Point defects in crystals that contain aluminium: maximum shift of a host atom, outward shift of the neighbours and defect formation energy

The maximum shift of a host atom, outward shift of the neighbours and defect formation energy shown below were computed for 8 point defects in crystals that contain aluminium using PBE in VASP.

| crystal | crystal structure | defect | max. shift of a host atom (Å) | mean outward shift of neighbours (Å) | defect formation energy (eV) |
|---|---|---|---|---|---|
| YAlInN3 | P3m1 | Al vacancy, cell of 23 atoms | 0.202 | 0.2 | 6.633 |
| Sc6AlInN8 | Pmmm | Sc vacancy (site 1 of 3), cell of 31 atoms | 0.196 | 0.2 | 8.481 |
| Al2AsP | R3m | Al vacancy (next to 1 As and 3 P), cell of 27 atoms | 0.188 | 0.0 | 4.825 |
| AlGaIn2N4 | P3m1 | N vacancy (next to 3 Al and 1 Ga), cell of 31 atoms | 0.175 | 0.1 | 3.858 |
| Al2SbAs | R3m | Sb-on-As antisite, cell of 28 atoms | 0.161 | 0.1 | 0.523 |
| Al6Co5Ru | P4/mmm | Al-on-Co antisite (site 2 of 3), cell of 24 atoms | 0.116 | 0.1 | 1.442 |
| NbAl6Mo | P4/mmm | Al vacancy (next to 8 Al and 4 Nb), cell of 31 atoms | 0.085 | 0.0 | 1.114 |
| GaAlN2 | P3m1 | N vacancy (site 4 of 6), cell of 47 atoms | 0.078 | -0.1 | 3.295 |

The largest maximum shift of a host atom in the table belongs to the Al vacancy in YAlInN3 (0.202 Å), and the smallest to the N vacancy in GaAlN2 (0.078 Å). In most cases, a crystal with a larger outward shift of the neighbours than another also has a larger maximum shift of a host atom. An example of an exception is provided by the Al-on-Co antisite in Al6Co5Ru and the Al vacancy in Al2AsP. The outward shift of the neighbours is larger for the Al-on-Co antisite in Al6Co5Ru (0.1 Å) than for the Al vacancy in Al2AsP (0.0 Å), but the maximum shift of a host atom is smaller for the Al-on-Co antisite in Al6Co5Ru, at 0.116 Å against 0.188 Å. Averaged over the 3 crystals that contain indium, the maximum shift of a host atom is 0.191 Å, while the remaining crystals average 0.126 Å. The defects considered here are neutral, and their energies refer to atoms exchanged with the pure elements.